Using VASP 6.6.1 with PBEsol, we calculated the maximum shift of a host atom and outward shift of the neighbours for 8 lithium vacancies in crystals that contain oxygen. The table shows what came out.

```
crystal	crystal structure	defect	max. shift of a host atom (Å)	mean outward shift of neighbours (Å)
Li3AlGa2O6	C2/m	Li vacancy (site 2 of 2), cell of 35 atoms	0.06	0.056
Li3TaO4	I-43m	Li vacancy, cell of 31 atoms	0.12	0.072
LiNO3	R-3c	Li vacancy, cell of 39 atoms	0.12	0.103
Li2TaNbO6	R3	Li vacancy (site 1 of 2), cell of 39 atoms	0.13	0.104
NaLiTa2O6	R3	Li vacancy, cell of 39 atoms	0.15	0.113
Li5SbO5	C2/m	Li vacancy (site 1 of 3), cell of 43 atoms	0.26	0.119
LiMnO2	Fddd	Li vacancy, cell of 31 atoms	0.36	0.137
Li8CeO6	R-3	Li vacancy (3-fold site), cell of 29 atoms	0.20	0.186
```

The maximum shift of a host atom spans from 0.06 Å for the Li vacancy in Li3AlGa2O6 to 0.36 Å for the Li vacancy in LiMnO2. Crystals with a larger outward shift of the neighbours mostly have a larger maximum shift of a host atom as well. The tendency does not hold everywhere. Compare the Li vacancy in Li8CeO6 and the Li vacancy in Li5SbO5: the outward shift of the neighbours is 0.186 Å for the Li vacancy in Li8CeO6 and 0.119 Å for the Li vacancy in Li5SbO5, while the maximum shift of a host atom is 0.20 Å for the Li vacancy in Li8CeO6 and 0.26 Å for the Li vacancy in Li5SbO5, so the maximum shift of a host atom of the Li vacancy in Li8CeO6 is smaller.